For 13 crystals of space group R-3m we have calculated the minimum optical phonon frequency and mean nearest-neighbour distance with PET-OMAD-S, using UPET, and the results are collected in the following table. One column stands apart: the mean atomic mass is fixed by the formula and is not a result of the calculations.

| crystal | mean atomic mass (u) | min. optical phonon at Γ (cm⁻¹) | mean nearest-neighbour distance (Å) |
|---|---|---|---|
| Ca4Cu2PbBi | 88 | 47 | 3.111 |
| Pb2SeS | 131 | 51 | 2.982 |
| CdSn3Se4 | 98 | 48 | 2.919 |
| GaAuTe2 | 130 | 61 | 2.863 |
| IrPb | 200 | 101 | 2.812 |
| W4Mo | 166 | 155 | 2.726 |
| YSc2In2N5 | 48 | 83 | 2.292 |
| Zr3Hf4N7 | 78 | 67 | 2.241 |
| LiInO2 | 38 | 123 | 2.204 |
| ScAlIn2N4 | 45 | 95 | 2.200 |
| Hf5SiN8 | 74 | 23 | 2.031 |
| Si2B13 | 13 | −217 | 1.795 |
| LiN3 | 12 | 108 | 1.439 |

The highest minimum optical phonon frequency in the table belongs to W4Mo (155 cm⁻¹), the lowest to Si2B13 (−217 cm⁻¹). One looks in vain here for a clear link between the mean nearest-neighbour distance and the minimum optical phonon frequency.

Where a frequency in the table carries a minus sign, the frequency is in fact imaginary. This indicates that the crystal is not stable in the structure used for the calculation.